Below are ionisation energy, minimum direct gap and electron affinity of 13 single layers. All values were calculated with WC in GPAW. Structures were relaxed beforehand with PBE.

| crystal | ionisation energy (eV) | minimum direct gap (eV) | electron affinity (eV) |
|---|---|---|---|
| H3ClO | 7.470 | 7.227 | 0.333 |
| H3BrO | 7.096 | 6.592 | 0.596 |
| CaZnH4O4 | 4.381 | 2.989 | 1.436 |
| PtSn3S8 | 6.504 | 1.603 | 4.971 |
| HfSeS | 5.818 | 0.651 | 5.280 |
| SnSeS | 6.136 | 0.996 | 5.294 |
| ZrHf2SeS5 | 6.162 | 0.930 | 5.303 |
| Hf2TiSe2S4 | 5.788 | 0.332 | 5.471 |
| Zr2TiSe2S4 | 5.815 | 0.401 | 5.498 |
| Hf2TiSeS5 | 5.967 | 0.359 | 5.607 |
| ZrSn3S8 | 6.809 | 0.783 | 6.026 |
| HfSnS4 | 6.601 | 0.884 | 6.335 |
| ZrSnS4 | 6.595 | 0.774 | 6.357 |

Electron affinity tends to be smaller where minimum direct gap is larger. Compare HfSnS4 and Hf2TiSe2S4. HfSnS4 has a larger minimum direct gap (0.884 eV vs 0.332 eV), but its electron affinity is larger: 6.335 eV vs 5.471 eV. ZrSnS4 is another exception: its minimum direct gap is larger than that of Hf2TiSeS5 (0.774 eV against 0.359 eV), yet its electron affinity is larger (6.357 eV against 5.607 eV). Mean minimum direct gap: 0.771 eV for the 10 crystals that contain sulfur, 5.603 eV for the others. The minimum direct gap of H3ClO, 7.227 eV, is the largest in the table. That of Hf2TiSe2S4, 0.332 eV, is the smallest.